**The densities of states near the Fermi level of crystals that contain tin**

The following table contains the densities of states near the Fermi level of 14 crystals that contain tin. None of the values are measured. They were obtained from calculations with PBEsol in SIESTA 5.4.2. The atomic positions and cell shapes were optimized in advance with another method, PBE. Unlike the other columns, the mean atomic mass is not calculated but is fixed by the chemical formula.

| crystal | structure | DOS within 0.2 eV of the Fermi level (states/eV per atom) | mean atomic mass (u) |
|---|---|---|---|
| MgAu4Sn | F-43m | 0.35 | 155.1 |
| Zn3AlPt3Sn | Amm2 | 0.30 | 115.9 |
| Ge2SnPb2C | P3m1 | 0.40 | 115.1 |
| InAg2Sn | P-6m2 | 0.39 | 112.3 |
| LaGeSn | I-4m2 | 0.41 | 110.1 |
| Pd3GeSn2 | R-3m | 0.40 | 104.9 |
| CoAgSnSb | Pmn2_1 | 0.66 | 101.8 |
| GaAg2Sn | P-6m2 | 0.37 | 101.0 |
| Ge3Sn4 | C2/m | 0.45 | 99.0 |
| GeSn | Pmm2 | 0.09 | 95.7 |
| Ni3Sn4 | C2/m | 0.45 | 93.0 |
| Ge2Sn | P3m1 | 0.07 | 88.0 |
| RuSnPb2O6 | P4/mmm | 0.38 | 73.0 |
| Ba2NbSnO6 | P4/mmm | 0.07 | 58.2 |

Little separates CoAgSnSb and GaAg2Sn in mean atomic mass (101.8 u and 101.0 u), but their density of states near the Fermi level clearly differs, at 0.66 states/eV per atom and 0.37 states/eV per atom respectively. Knowing the mean atomic mass of a crystal in this table does not allow a reliable guess at its density of states near the Fermi level. The 3 crystals that contain silver have a mean density of states near the Fermi level of 0.47 states/eV per atom, compared with 0.31 states/eV per atom for the others.